**Calculated mean nearest-neighbour distance and formation energy of crystals that contain tin**

This table covers 8 crystals that contain tin. For each, it gives the mean nearest-neighbour distance and formation energy, calculated with PBEsol in GPAW 26.7.0.

| crystal | structure | mean nearest-neighbour distance (Å) | formation energy (eV/atom) |
|---|---|---|---|
| SiSn | wurtzite | 2.590 | 0.1464 |
| Ni2SnBi | P-6m2 | 2.560 | -0.1888 |
| FePdSn2 | P6/mmm | 2.671 | -0.2311 |
| Rb2Sn2BrCl5 | Cmmm | 2.906 | -1.4222 |
| SiSnAs2 | I-42d | 2.499 | 0.0957 |
| Zn4SiSn3As8 | C2 | 2.435 | -0.1229 |
| Cu2AuSn3 | P-3m1 | 2.630 | -0.1368 |
| Si3Ge6SnPb2 | Cm | 2.494 | 0.1617 |

The mean nearest-neighbour distance ranges from 2.435 Å for Zn4SiSn3As8 to 2.906 Å for Rb2Sn2BrCl5. The mean nearest-neighbour distance largely runs against the formation energy. Crystals with a higher formation energy mostly show a smaller mean nearest-neighbour distance. SiSn and Zn4SiSn3As8 go against this trend. The formation energy of SiSn is higher (0.1464 eV/atom against -0.1229 eV/atom). Yet its mean nearest-neighbour distance is larger: 2.590 Å against 2.435 Å.